For this numerical experiment the elastic constant C13 and mean nearest-neighbour distance of 11 crystals of space group P3m1 were calculated with HSE06, using the unnamed code, and the results are collected in the following table.

```
crystal      C13 (GPa)  mean nearest-neighbour distance (Å)
Ta2NbSiC4       155.36                                 2.00
VMoSi2C4        146.54                                 1.90
HfTa2SiC4       143.79                                 2.01
NbGaN2          130.91                                 1.98
ZrCuN2           98.98                                 2.03
MgTiN2           77.14                                 2.02
ScAgS2           51.15                                 2.52
Rb2KTa2NbO9      46.58                                 2.08
AlB2SbP2         46.43                                 2.12
AlB2SbAs2        40.56                                 2.20
Rb2KNb3O9        32.07                                 2.05
```

On the whole, the elastic constant C13 is lower where the mean nearest-neighbour distance is larger, even if not every pair of crystals follows this pattern. One pair that departs from this trend is ScAgS2 and Rb2KNb3O9. Although the mean nearest-neighbour distance of ScAgS2 is larger (2.52 Å compared with 2.05 Å), its elastic constant C13 of 51.15 GPa is higher than the 32.07 GPa found for Rb2KNb3O9. The calculated elastic constant C13 reaches its largest value for Ta2NbSiC4, namely 155.36 GPa, and its smallest for Rb2KNb3O9, namely 32.07 GPa.